This table covers 6 films with (001) faces and gives net spin moment per atom, density of states near the Fermi level and work function for each. The values come from LDA calculations run in Quantum ESPRESSO 7.5. PBEsol was used for the relaxation that preceded these calculations.

| crystal | crystal structure | film | net moment per atom (μB) | DOS within 0.2 eV of the Fermi level (states/eV per atom) | work function (eV) |
|---|---|---|---|---|---|
| Sr2VO4(001) | – | 13 Å, Sr at the surface | 0.11 | 0.365 | 2.1 |
| SrVPbO4(001) | – | 13 Å, Pb at the surface | 0.11 | 0.401 | 3.1 |
| MnSi(001) | P2_13 | 8.9 Å | 0.70 | 0.708 | 4.6 |
| NbCrC2(001) | – | 9 Å, Cr at the surface | 0.36 | 0.710 | 5.0 |
| Ir2Ru3O10(001) | – | 8 Å, Ir at the surface | 0.00 | 0.881 | 5.2 |
| FeB(001) | Cmcm | 7.4 Å | 0.65 | 0.812 | 5.4 |

No crystal in the table exceeds Ir2Ru3O10(001) in density of states near the Fermi level, at 0.881 states/eV per atom. None falls below Sr2VO4(001), at 0.365 states/eV per atom. Sort the rows by work function, and the density of states near the Fermi level mostly rises along with it. One exception is FeB(001). Its work function is larger than that of Ir2Ru3O10(001), 5.4 eV against 5.2 eV. Yet its density of states near the Fermi level is lower, 0.812 states/eV per atom against 0.881 states/eV per atom.